Crystals of space group Pm: densities

The table lists densities for 13 crystals of space group Pm, calculated with r2SCAN+D3(BJ) in VASP 6.6.1. Mean atomic masses are derived from the formulas, not from the calculations.

```
crystal,density (g/cm³),mean atomic mass (u)
TaMo3Te3S5,6.7,84.3
NbW3Te5Se3,8.7,126.6
NbRhTe2Se2,7.0,101.5
Li2C2SN2O,1.6,14.2
W2Mo2Te5Se3,8.3,119.5
Hf2W2SeS7,7.1,85.7
In2Bi2Te3S3,6.5,112.7
NbW3Se8,8.4,106.3
CdHg3O4,10.5,97.3
HfTiS6,4.5,52.3
VWMo2S8,5.3,56.9
TaWS4,7.4,82.2
In4Se3S,5.2,91.0
```

Of all entries, CdHg3O4 shows the highest density (10.5 g/cm³) and Li2C2SN2O the lowest (1.6 g/cm³). Crystals with a higher mean atomic mass tend to have a higher density as well. Compared with TaWS4, In2Bi2Te3S3 has a higher mean atomic mass (112.7 u against 82.2 u) but a lower density (6.5 g/cm³ against 7.4 g/cm³), contrary to the tendency. Its heavier atoms would make In2Bi2Te3S3 denser than TaWS4 if both packed equally tightly. They do not: the volume per atom of In2Bi2Te3S3 is 28.9 Å³, that of TaWS4 18.5 Å³, and this is what makes In2Bi2Te3S3 the less dense crystal. A second exception is W2Mo2Te5Se3 against CdHg3O4: the mean atomic mass of W2Mo2Te5Se3 is higher (119.5 u against 97.3 u), yet its density is lower (8.3 g/cm³ against 10.5 g/cm³). W2Mo2Te5Se3 has the heavier atoms, yet it is the less dense of the two. The reason is the space they occupy: the volume per atom is 24.0 Å³ for W2Mo2Te5Se3 against 15.3 Å³ for CdHg3O4, and density is mean atomic mass divided by volume per atom. The 8 crystals that contain sulfur have a mean density of 5.5 g/cm³. For the others the mean is 8.6 g/cm³.